Listed here are density and maximum zone-centre phonon frequency without LO shift for 12 crystals that contain arsenic. They were obtained from calculations with SIESTA 5.4.2 at the PBE+D3(BJ) level.

```
crystal     structure  density (g/cm³)  max. phonon at Γ, no LO shift (cm⁻¹)
In2AsN         Pmn2_1             6.10                                 469.5
GaInAsN    I2_12_12_1             5.89                                 496.6
AlInBiAs          R3m             5.77                                 347.4
InAs         wurtzite             5.46                                 219.2
GaInAs2         P-4m2             5.34                                 242.6
In5As4P           R3m             5.32                                 311.7
GaInAs2           R3m             5.29                                 250.6
GaAs      zinc blende             5.13                                 269.2
InBAsP            R3m             4.90                                 720.2
Ga2AsP           P3m1             4.65                                 354.7
NaMgAs         P4/nmm             3.03                                 330.4
Mg2AsCl           R3m             2.53                                 326.4
```

- Sorting the crystals by maximum zone-centre phonon frequency without LO shift gives no systematic ordering of the density.
- The mean maximum zone-centre phonon frequency without LO shift is 462.2 cm⁻¹ over the 3 crystals that contain phosphorus and 328.0 cm⁻¹ over all other entries.
- In this table the maximum zone-centre phonon frequency without LO shift is highest for InBAsP and lowest for InAs, with values of 720.2 cm⁻¹ and 219.2 cm⁻¹.